The table below collects the gap between filled and empty levels and maximum atomic spin moment for 7 point defects in crystals that contain titanium, computed with RPBE in SIESTA. Just so it's clear where the structures come from, they had been relaxed with PBE beforehand, not with the method used for these values.

| crystal | crystal structure | defect | gap between filled and empty levels (eV) | max. spin moment of an atom (μB) |
|---|---|---|---|---|
| TiPN3 | Amm2 | C-doped, cell of 30 atoms | 0.19 | 0.52 |
| TiMnO3 | R3c | Mn vacancy, cell of 39 atoms | 0.20 | 4.40 |
| Ba2ZrTiO6 | P4mm | N-doped, cell of 40 atoms | 0.00 | 0.70 |
| HfTi2GeO8 | P2/m | O vacancy (next to 1 Hf and 2 Ti), cell of 23 atoms | 0.26 | 0.39 |
| TiSiO4 | P2 | Ti vacancy (site 2 of 2), cell of 35 atoms | 0.13 | 0.97 |
| ZrTiO4 | I-4m2 | O vacancy (next to 2 Ti and 1 Zr), +1.6% biaxial strain in the (001) plane, cell of 29 atoms | 0.00 | 0.38 |
| BaTiO3 | R3m | Fe-doped, cell of 35 atoms | 0.00 | 3.14 |

Sorting these crystals by maximum atomic spin moment tells us nothing clear about their gap between filled and empty levels.